Here are 6 crystals of four elements with their density, band gap and mean nearest-neighbour distance. None of these numbers were measured. They come from PBEsol calculations run in VASP.

```
crystal            density (g/cm³)  band gap (eV)  mean nearest-neighbour distance (Å)
ZrHfMoN3 (Imm2)              9.794            0.0                                2.032
TaRuCN (R3m)                12.071            0.2                                2.061
Ga3In4AsN6 (R3m)             6.479            0.0                                2.070
Sr3HfSn2O9 (Cmmm)            6.734            2.6                                2.197
ScZnAlC2 (P-4m2)             4.057            0.5                                2.201
Cr4FeCuS8 (F-43m)            4.253            0.0                                2.257
```

Group the crystals by whether they contain nitrogen. The 3 that do have a mean band gap of 0.1 eV. The others have 1.0 eV. The band gap and the mean nearest-neighbour distance vary here without a clear connection.

Whether all of these crystals can be made is a separate question. These calculations do not answer it. Some of the crystals are known only on paper.